We calculated the longitudinal speed of sound and bulk modulus for 7 crystals of space group C2 with MACE-MPA-0 in MACE, and the results are listed below.

```
crystal,longitudinal speed of sound (km/s),bulk modulus (GPa)
ZrHfTi2Cr2N6,6.760,220
Ti2Cr6CN3,6.475,164
SiSn3O8,5.443,99
FeNi2Pd2Pt,5.016,190
Zr2Hf3SnO2,4.610,141
Al2Ga2GeSb2Te,4.185,49
SrCaAg4O4,2.824,34
```

The highest longitudinal speed of sound belongs to ZrHfTi2Cr2N6 (6.760 km/s), and the lowest to SrCaAg4O4 (2.824 km/s). As a general tendency, the longitudinal speed of sound is higher where the bulk modulus is higher.

Here is one case that does not fit: the bulk modulus is 190 GPa for FeNi2Pd2Pt and 164 GPa for Ti2Cr6CN3, while the longitudinal speed of sound is 5.016 km/s for FeNi2Pd2Pt and 6.475 km/s for Ti2Cr6CN3, so FeNi2Pd2Pt has the lower longitudinal speed of sound of the two. On average, the longitudinal speed of sound is 4.292 km/s for the 3 crystals that contain oxygen and 5.609 km/s for the remaining ones.